The density and volume per atom reported here for 6 crystals that contain gallium are calculated values. They were obtained with GPAW, using PBEsol+D3(BJ). Calculations of this kind do not show whether all of these crystals can be made, and some of them exist only on paper.

\begin{tabular}{lrrr}
\hline
crystal & structure & density (g/cm³) & volume per atom (Å³) \\
\hline
Ga3BiSbP & P3m1 & 6.1 & 25.9 \\
GaInTe2 & P4/mmm & 7.1 & 25.7 \\
Ga3SbAsP & P3m1 & 5.2 & 23.3 \\
AgGaS2 & I-42d & 4.9 & 20.6 \\
GaBSbP & P3m1 & 5.2 & 18.6 \\
AlGa2B3As3N3 & P-62m & 4.3 & 15.0 \\
\hline
\end{tabular}

Where the volume per atom is larger, the density is mostly higher too. One deviation from the trend is found when Ga3BiSbP is compared with GaInTe2: with a larger volume per atom (25.9 Å³ against 25.7 Å³), Ga3BiSbP nevertheless has a density that is lower (6.1 g/cm³ against 7.1 g/cm³). The density is given by the mean atomic mass divided by the volume per atom. With the mass in u and the volume in Å³, multiplication by 1.6605 gives the density in g/cm³. With 7.1 g/cm³, GaInTe2 has the highest density of all crystals in the table, whereas the density of AlGa2B3As3N3 is lowest, at 4.3 g/cm³.